**The band gaps of crystals that contain hafnium as calculated**

Using GPAW 26.7.0 with SCAN, the band gaps were calculated for 15 crystals that contain hafnium, and the table below presents them side by side. Before these calculations, the crystal structures had been relaxed with a different method, namely r2SCAN. The mean atomic mass given in the table is not a result of the calculations but follows directly from the chemical formula.

| crystal | structure | mean atomic mass (u) | band gap (eV) |
|---|---|---|---|
| Mg2HfTiO6 | Fm-3m | 37.1 | 1.94 |
| ZrHfTiGeO8 | Pm | 43.2 | 3.89 |
| HfTiO4 | P2_1/m | 48.4 | 3.35 |
| LiHf2AlO6 | Pmm2 | 48.7 | 2.81 |
| ZrHf2GeO8 | Pmm2 | 54.1 | 4.35 |
| Hf3TiO8 | Amm2 | 59.3 | 3.21 |
| RbHf2GaO6 | P4/mmm | 60.8 | 2.10 |
| Hf3Nb5C5N3 | Amm2 | 68.9 | 0.00 |
| HfTi3Ge4 | Pmmm | 76.6 | 0.00 |
| HfS2 | Pca2_1 | 80.9 | 1.46 |
| Hf2Ta2NbC5 | Imm2 | 87.2 | 0.00 |
| HfTiSe4 | P2_1/m | 90.4 | 0.61 |
| HfWN2 | P-6m2 | 97.6 | 0.00 |
| HfPt3Si4 | Pm | 109.5 | 0.00 |
| Hf3C2 | P6_3/mmc | 111.9 | 0.00 |

The table suggests that the band gap runs against the mean atomic mass, so that a higher mean atomic mass generally goes along with a smaller band gap. Compare ZrHf2GeO8 with Mg2HfTiO6: ZrHf2GeO8 has the higher mean atomic mass, 54.1 u against 37.1 u, while its band gap of 4.35 eV is larger than the 1.94 eV of Mg2HfTiO6. The 7 crystals that contain oxygen have a mean band gap of 3.09 eV, compared with 0.26 eV for the remaining ones.